# Electron affinity, mean nearest-neighbour distance and band gap of selected films that contain mercury

We report the electron affinity, mean nearest-neighbour distance and band gap of 13 films that contain mercury. All values were obtained from PBEsol calculations performed with VASP 6.6.1.

| crystal | crystal structure | film | electron affinity (eV) | mean nearest-neighbour distance (Å) | band gap (eV) |
|---|---|---|---|---|---|
| K4HgP2(11-20) | R-3m | 8.4 Å | 2.4 | 2.8240 | 0.41 |
| Zn3Hg2Te5(100) | I-4m2 | 4.4 Å | 3.5 | 2.6144 | 1.48 |
| Be3HgSe2S2(11-20) | R3m | 7.3 Å | 3.8 | 2.1572 | 1.74 |
| Mg2ZnHg2Te5(010) | Cm | 9.0 Å | 3.9 | 2.6958 | 1.43 |
| Hg3Te2Se(100) | I-4m2 | 4.5 Å | 4.1 | 2.6734 | 1.00 |
| Mg2Cd2HgS5(11-20) | R3m | 8.2 Å | 4.2 | 2.4332 | 1.79 |
| Hg5Te4S(100) | Imm2 | 6.8 Å | 4.2 | 2.6747 | 0.77 |
| MgHg2S3(11-20) | P3m1 | 6.2 Å | 4.3 | 2.4428 | 1.45 |
| CdHg2Te3(010) | Imm2 | 13.8 Å | 4.5 | 2.7802 | 0.56 |
| CdHgS2(100) | Pmn2_1 | 8.3 Å | 4.5 | 2.4768 | 1.37 |
| ZnHgSe2(11-20) | R3m | 10.4 Å | 4.6 | 2.4688 | 0.86 |
| Cd5HgTe3Se3(010) | Cm | 20.0 Å | 4.7 | 2.6644 | 0.52 |
| AlGaHgO4(11-20) | R3m | 6.3 Å | 4.9 | 1.8799 | 1.68 |

In general, the band gap is smaller where the mean nearest-neighbour distance is larger, although the relation is not strict. One departure from the trend concerns Mg2ZnHg2Te5(010) and ZnHgSe2(11-20): the mean nearest-neighbour distance of Mg2ZnHg2Te5(010) is larger (2.6958 Å versus 2.4688 Å), yet its band gap (1.43 eV) is larger than that of ZnHgSe2(11-20) (0.86 eV). A comparable exception arises for Mg2Cd2HgS5(11-20) and AlGaHgO4(11-20). The larger mean nearest-neighbour distance belongs to Mg2Cd2HgS5(11-20) (2.4332 Å, compared with 1.8799 Å for AlGaHgO4(11-20)), but the band gap of Mg2Cd2HgS5(11-20), 1.79 eV, is larger than that of AlGaHgO4(11-20), 1.68 eV. Among the crystals considered, Mg2Cd2HgS5(11-20) has the largest band gap (1.79 eV), while K4HgP2(11-20) has the smallest (0.41 eV). The mean band gap is 1.56 eV for the 3 crystals that contain magnesium and 1.04 eV for all others. MgHg2S3(11-20) and ZnHgSe2(11-20) are almost identical in mean nearest-neighbour distance, with 2.4428 Å and 2.4688 Å, but differ markedly in band gap: 1.45 eV against 0.86 eV.